**Calculated electron affinity, minimum direct gap and ionisation energy for sheets that contain sulfur**

For 8 sheets that contain sulfur, the electron affinity, minimum direct gap and ionisation energy were calculated with MS2, using GPAW 26.7.0. The results are collected in the table that follows. The atomic positions and cell shapes come from a prior relaxation at the PBE+D3(BJ) level.

| crystal | form | electron affinity (eV) | minimum direct gap (eV) | ionisation energy (eV) |
|---|---|---|---|---|
| SnS2 | turned 180°, S over Sn | 5.2 | 2.06 | 7.0 |
| GaSBr | single layer | 4.8 | 1.91 | 6.6 |
| HfS2 | 3 layers | 5.3 | 2.14 | 6.6 |
| GaS | turned 180°, S over S | 3.8 | 2.87 | 6.3 |
| InS | parallel, S over In | 4.6 | 1.73 | 6.3 |
| PtS2 | parallel, S over S | 4.6 | 1.75 | 6.2 |
| MoS2 | turned 180°, S over Mo | 4.3 | 1.74 | 5.6 |
| WS2 | 2 layers | 3.9 | 1.94 | 5.4 |

Among these crystals, HfS2 has the largest electron affinity, at 5.3 eV, and GaS the smallest, at 3.8 eV. As a rule, though not without exceptions, the ionisation energy rises with the electron affinity. One departure from the rule concerns MoS2 and GaS. Although MoS2 has the larger electron affinity (4.3 eV, compared with 3.8 eV), its ionisation energy of 5.6 eV is lower than the 6.3 eV of GaS.